Calculated minimum direct gaps for crystals that contain sulfur

Here we list minimum direct gaps for 11 crystals that contain sulfur. The calculations used r2SCAN0 and were run in VASP. The crystal structures were relaxed with PBEsol before these calculations. The mean atomic mass is not a calculated result. It follows from the formula.

| crystal | structure | mean atomic mass (u) | minimum direct gap (eV) |
|---|---|---|---|
| MgPbS2 | R-3m | 73.91 | 2.919 |
| MgPb2Se2S | Immm | 104.78 | 2.499 |
| Na3LiS4 | P3m1 | 25.52 | 3.315 |
| Cs2SiS4 | C2/m | 60.31 | 4.762 |
| ZrS2 | Pca2_1 | 51.78 | 2.908 |
| Cd2TeS | P3m1 | 96.12 | 1.870 |
| Al2AgAuS4 | P222_1 | 60.88 | 3.314 |
| CdS | zinc blende | 72.23 | 3.103 |
| BeS | zinc blende | 20.54 | 7.917 |
| CdS | rock salt | 72.23 | 4.057 |
| CdS | P3m1 | 72.23 | 3.057 |

Crystals with a larger minimum direct gap mostly have a lower mean atomic mass. There are exceptions. The trend does not hold for CdS (rock salt) and ZrS2. Minimum direct gap: 4.057 eV for CdS (rock salt), 2.908 eV for ZrS2. Mean atomic mass: 72.23 u for CdS (rock salt), 51.78 u for ZrS2. So CdS (rock salt) has the larger minimum direct gap, but its mean atomic mass is higher.

The minimum direct gap is almost equal for Na3LiS4 and Al2AgAuS4, at 3.315 eV and 3.314 eV. The mean atomic mass is not: 25.52 u for Na3LiS4, 60.88 u for Al2AgAuS4. The minimum direct gap is largest for BeS and smallest for Cd2TeS. The values are 7.917 eV and 1.870 eV.